## Crystals of space group I-4 that contain sulfur and their calculated transverse speed of sound, Poisson's ratio, bulk modulus and formation energy

Using MACE with MACE-MPA-0, we computed the transverse speed of sound, Poisson's ratio, bulk modulus and formation energy of 15 crystals of space group I-4 that contain sulfur, and the table reports the results.

```
crystal     transverse speed of sound (km/s)  Poisson's ratio  bulk modulus (GPa)  formation energy (eV/atom)
NaCdAgSiS4                              2.00            0.360                  45                      −0.673
Al2CuAgS4                               2.50            0.348                  67                      −0.779
GeSnS4                                  1.84            0.241                  18                      −0.328
MgZn4S5                                 2.77            0.322                  68                      −0.932
AlPS4                                   2.69            0.231                  24                      −0.555
AlGaAg2S4                               2.12            0.355                  58                      −0.648
AlAg2BS4                                2.33            0.359                  72                      −0.488
BPS4                                    3.00            0.243                  35                      −0.257
LiCdAgSiS4                              2.19            0.328                  45                      −0.717
Li2GaInS4                               2.66            0.275                  41                      −0.998
SiGeS4                                  2.44            0.224                  23                      −0.484
AlAgSiS4                                2.40            0.310                  41                      −0.708
HfSnS4                                  1.13            0.185                   6                      −0.763
ZrHfSiGeS8                              2.67            0.342                  92                      −0.858
Ga4SiGeS2                               2.47            0.316                  60                      −0.269
```

Crystals with a higher bulk modulus tend to have a higher Poisson's ratio as well, although the trend is not strict. Compared with NaCdAgSiS4, MgZn4S5 has a higher bulk modulus (68 GPa versus 45 GPa) but a Poisson's ratio that is lower (0.322 versus 0.360), contrary to the general tendency. The bulk modulus ranges from 6 GPa for HfSnS4 to 92 GPa for ZrHfSiGeS8.